Here we collect the mean nearest-neighbour distance and density of 14 crystals of three elements. Every value was calculated with SevenNet-l3i5, using SevenNet.

| crystal | structure | mean nearest-neighbour distance (Å) | density (g/cm³) |
|---|---|---|---|
| Li2MgIn | Heusler | 2.9061 | 3.36 |
| Zr2CuOs | P4/mmm | 2.8442 | 10.18 |
| Mg2SeS | P4/mmm | 2.6864 | 3.42 |
| Ca3AsN | Pm-3m | 2.5814 | 3.20 |
| Al5GaAs6 | Pm | 2.4839 | 3.83 |
| In2TeO2 | I4/mmm | 2.4256 | 7.45 |
| FeCoPt | P3m1 | 2.4062 | 13.65 |
| HfNb2C3 | C2/m | 2.2523 | 9.41 |
| ZrMoN2 | P-6m2 | 2.2347 | 7.88 |
| Al4Ga8C3 | C2 | 2.0790 | 4.00 |
| ZrHf3O8 | I-42m | 2.0619 | 9.17 |
| LuAlO3 | P6_3/mmc | 1.9367 | 7.27 |
| Al2SiO5 | C2/c | 1.7964 | 3.87 |
| SiGeO4 | I4_1/amd | 1.6856 | 4.80 |

Looking down the mean nearest-neighbour distance column, the largest value belongs to Li2MgIn (2.9061 Å) and the smallest to SiGeO4 (1.6856 Å). The mean nearest-neighbour distance does not follow the density in any obvious way across this set of crystals. Al5GaAs6 and Al2SiO5 are almost twins in density (3.83 g/cm³ and 3.87 g/cm³) but not in mean nearest-neighbour distance, where they reach 2.4839 Å and 1.7964 Å.